### Calculated volume per atom and density of crystals of space group Cm

For 10 crystals of space group Cm, we calculated the volume per atom and density with PBE, using CP2K. The results are collected in the table below. The mean atomic mass in the table is not a result of the calculations but follows directly from the formula.

| crystal | mean atomic mass (u) | volume per atom (Å³) | density (g/cm³) |
|---|---|---|---|
| TiWSnTe6 | 124 | 30.24 | 6.808 |
| InAgSn | 114 | 24.20 | 7.808 |
| SiSn | 73 | 28.04 | 4.347 |
| Ga2In2SbP3 | 73 | 25.91 | 4.676 |
| TiSiAs2O | 48 | 17.90 | 4.486 |
| TaNbCoO6 | 48 | 12.56 | 6.296 |
| Ti2FeSeS3 | 47 | 16.02 | 4.839 |
| Si4SnC3 | 33 | 14.39 | 3.851 |
| YAl2N3 | 31 | 13.05 | 3.922 |
| Si3C2 | 22 | 11.92 | 3.017 |

In general, the volume per atom is larger where the mean atomic mass is higher, with some exceptions. TaNbCoO6 runs against this trend. Its mean atomic mass is higher than that of Si4SnC3 (48 u against 33 u), yet its volume per atom is smaller (12.56 Å³ against 14.39 Å³).